**Crystals of three elements: calculated band gaps**

We computed the band gaps of 15 crystals of three elements with RPBE+D3 in GPAW 26.7.0. The values are listed below. The geometries entering these calculations come from a prior relaxation with PBE. Unlike the other columns, the mean atomic mass does not come from the calculations but simply from the formula.

\begin{tabular}{lrrr}
\hline
crystal & structure & band gap (eV) & mean atomic mass (u) \\
\hline
La6GaAs & P4/mmm & 0.000 & 122.3 \\
AuSbTe2 & R-3m & 0.000 & 143.5 \\
In4Sb3As & I-42m & 0.000 & 112.4 \\
AuSbSe2 & C2/m & 0.000 & 119.2 \\
AlIn5N6 & P3m1 & 0.000 & 57.1 \\
Al2BiSb & P-4m2 & 0.452 & 96.2 \\
Al2SbP & P-4m2 & 0.699 & 51.7 \\
SrPbO3 & Cmcm & 0.846 & 68.6 \\
Si4GeC5 & Cm & 1.451 & 24.5 \\
GaInO3 & R3c & 1.489 & 46.5 \\
AlGa2P3 & P6\_3mc & 1.541 & 43.2 \\
AlGa2N3 & P6\_3mc & 2.450 & 34.7 \\
GaAsO4 & P3\_121 & 3.235 & 34.8 \\
SiGeO4 & P2\_1 & 4.144 & 27.5 \\
Al3BN4 & Cm & 4.299 & 18.5 \\
\hline
\end{tabular}

Looking down the table, one sees that the mean atomic mass mostly runs opposite to the band gap: crystals with a larger band gap usually have a lower mean atomic mass. GaAsO4 is an exception to this trend: its band gap is larger than that of Si4GeC5 (3.235 eV against 1.451 eV), yet its mean atomic mass is higher (34.8 u against 24.5 u). If the table is split into the 5 crystals that contain antimony and the others, the mean band gap is 0.230 eV for the first group and 1.946 eV for the second.